**Band gap and surface energy for films that contain tin**

Calculated values of band gap and surface energy follow for 6 films that contain tin. Method: PBE+D3. Program: CP2K 2026.2.

| crystal | crystal structure | film | band gap (eV) | surface energy (J/m²) |
|---|---|---|---|---|
| Ge2SnPb(11-20) | P3m1 | 4.5 Å | 0.435 | 0.577 |
| Sn4P3(10-11) | R-3m | 10.4 Å | 0.000 | 0.681 |
| Si2GeSnC2(11-20) | P3m1 | 3.5 Å | 0.532 | 0.800 |
| CuAuSn2(001) | Pnnm | 8.6 Å | 0.000 | 1.022 |
| GeSnO4(010) | Cmmm | 10.0 Å | 0.654 | 1.274 |
| SnO2(001) | Pa-3 | 5.1 Å | 0.877 | 1.568 |

On the whole, the band gap is larger where the surface energy is higher. CuAuSn2(001) and Ge2SnPb(11-20) are an exception. The surface energy of CuAuSn2(001), 1.022 J/m², exceeds that of Ge2SnPb(11-20), 0.577 J/m², yet the band gap of CuAuSn2(001) is smaller: 0.000 eV against 0.435 eV. Of the crystals listed, SnO2(001) has the highest surface energy (1.568 J/m²). The lowest belongs to Ge2SnPb(11-20) (0.577 J/m²).